The mean nearest-neighbour distance and density of crystals that contain phosphorus, calculated

For 17 crystals that contain phosphorus, the table shows mean nearest-neighbour distance and density. These are results of PET-OMat-S calculations run in UPET 0.3.1. Unlike the other columns, mean atomic mass follows from the formula alone.

```
crystal       structure  mean nearest-neighbour distance (Å)  mean atomic mass (u)  density (g/cm³)
Li2ZnCdP2           R3m                                 2.52                    42            4.001
AlB2P3             P3m1                                 2.03                    24            2.707
Al2PN             P-4m2                                 2.07                    25            2.729
YP6               Pm-3m                                 2.33                    39            2.476
CdPt5P           P4/mmm                                 2.55                   160           16.503
AlGa2P3          P6_3mc                                 2.38                    43            3.435
Y2PTe2S           P-3m1                                 2.81                    83            5.556
TmP           rock salt                                 2.79                   100            7.611
Al4Cu2AsPSe4       C222                                 2.41                    55            4.106
BaZrFe4P4          C2/m                                 2.34                    58            6.310
GaInSbP              Cm                                 2.52                    84            4.996
AlGa3As3P            Cm                                 2.44                    61            4.443
AlGa2InP4         P-4m2                                 2.41                    51            3.792
Al3GaP4            Amm2                                 2.38                    34            2.729
AlGaIn2P4           I-4                                 2.43                    56            3.989
In3Sb2P            P3m1                                 2.73                   103            5.177
Ga6As5P              Cm                                 2.45                    69            4.894
```

At the top of the range in mean nearest-neighbour distance stands Y2PTe2S, with 2.81 Å. At the bottom stands AlB2P3, with 2.03 Å. The tendency is for the mean nearest-neighbour distance to be larger in crystals whose mean atomic mass is higher. BaZrFe4P4 goes against this. Its mean atomic mass is higher than that of Li2ZnCdP2 (58 u against 42 u), yet its mean nearest-neighbour distance is smaller (2.34 Å against 2.52 Å).